## Crystals of space group I4_1/a: lattice parameter c, mean nearest-neighbour distance and formation energy

For 8 crystals of space group I4_1/a, the table gives the lattice parameter c, mean nearest-neighbour distance and formation energy as calculated with LDA in ABINIT. One column is not a calculated result: the mean atomic mass, which is fixed by the formula.

<table>
<tr><th>crystal</th><th>mean atomic mass (u)</th><th>c (Å)</th><th>mean nearest-neighbour distance (Å)</th><th>formation energy (eV/atom)</th></tr>
<tr><td>CaMoO4</td><td>33.3</td><td>11.049</td><td>1.8721</td><td>-2.8691</td></tr>
<tr><td>ZrSiO4</td><td>30.6</td><td>10.347</td><td>1.7217</td><td>-3.5248</td></tr>
<tr><td>BaMoO4</td><td>49.5</td><td>12.386</td><td>1.9177</td><td>-2.8260</td></tr>
<tr><td>BaWO4</td><td>64.2</td><td>12.294</td><td>1.9253</td><td>-2.9533</td></tr>
<tr><td>MoPbO4</td><td>61.2</td><td>11.706</td><td>1.9007</td><td>-2.0705</td></tr>
<tr><td>ZrGeO4</td><td>38.0</td><td>10.419</td><td>1.8238</td><td>-2.9596</td></tr>
<tr><td>SrMoO4</td><td>41.3</td><td>11.626</td><td>1.8918</td><td>-2.8683</td></tr>
<tr><td>WPbO4</td><td>75.8</td><td>11.655</td><td>1.9084</td><td>-2.1933</td></tr>
</table>

At the top of the range of lattice parameter c is BaMoO4 with 12.386 Å. At the bottom is ZrSiO4 with 10.347 Å. In most cases, a crystal with a larger mean nearest-neighbour distance also has a larger lattice parameter c. The tendency does not hold for BaWO4 and BaMoO4: BaWO4 has the larger mean nearest-neighbour distance, 1.9253 Å against 1.9177 Å, but a smaller lattice parameter c, 12.294 Å against 12.386 Å.